This entry covers 7 crystals of space group Cm. Their maximum zone-centre phonon frequency without LO shift, volume per atom and formation energy were calculated with SevenNet-0, using SevenNet.

```
crystal    max. phonon at Γ, no LO shift (cm⁻¹)  volume per atom (Å³)  formation energy (eV/atom)
Mg3CdO4                                     524                13.382                       -2.23
LaScTa2O8                                   880                13.881                       -3.20
Al5Cu4Ag                                    353                14.785                       -0.18
Pt8Si7Ge                                    360                15.674                       -0.65
Al3Ga2P4N                                   522                18.537                       -0.53
AlGaInP3                                    386                22.500                       -0.43
Si3Ge8Sn3                                   384                25.290                        0.05
```

In this table, the formation energy tends to be higher where the volume per atom is larger. Al3Ga2P4N and Al5Cu4Ag do not fit the tendency. The volume per atom is 18.537 Å³ for Al3Ga2P4N and 14.785 Å³ for Al5Cu4Ag. The formation energy is -0.53 eV/atom for Al3Ga2P4N and -0.18 eV/atom for Al5Cu4Ag, so the formation energy of Al3Ga2P4N is lower. The volume per atom is largest for Si3Ge8Sn3, with 25.290 Å³. It is smallest for Mg3CdO4, with 13.382 Å³.